The maximum gap near the Fermi level, maximum atomic spin moment and distance to the site's neighbours shown in the table for 6 point defects in crystals that contain manganese are not measured but computed, using PBEsol as implemented in the unnamed plane-wave code.

| crystal | crystal structure | defect | max. gap near the Fermi level (eV) | max. spin moment of an atom (μB) | mean distance to neighbours (Å) |
|---|---|---|---|---|---|
| MnSi2O5 | C2/c | Ga-doped, cell of 32 atoms | 1.22 | 3.9 | 1.81 |
| MnSb2F12 | – | 25% Sn, sheet | 1.19 | 3.8 | 2.03 |
| Li2MnO3 | C2/m | F-doped, cell of 36 atoms | 1.05 | 2.9 | 2.10 |
| MnGa2Se4 | I-4 | Al-doped, cell of 35 atoms | 0.67 | 4.0 | 2.42 |
| MnNiCl4 | – | 16.7% In, sheet | 0.48 | 4.3 | 2.52 |
| MnCd3Te4 | Pmm2 | Bi-doped, cell of 32 atoms | 0.45 | 4.1 | 2.80 |

The two ends of the table in distance to the site's neighbours are Bi-doped MnCd3Te4, with 2.80 Å, and Ga-doped MnSi2O5, with 1.81 Å, the former having the largest distance to the site's neighbours and the latter the smallest distance to the site's neighbours. Sorting the crystals by distance to the site's neighbours gives exactly the reverse of their order by maximum gap near the Fermi level, without a single exception.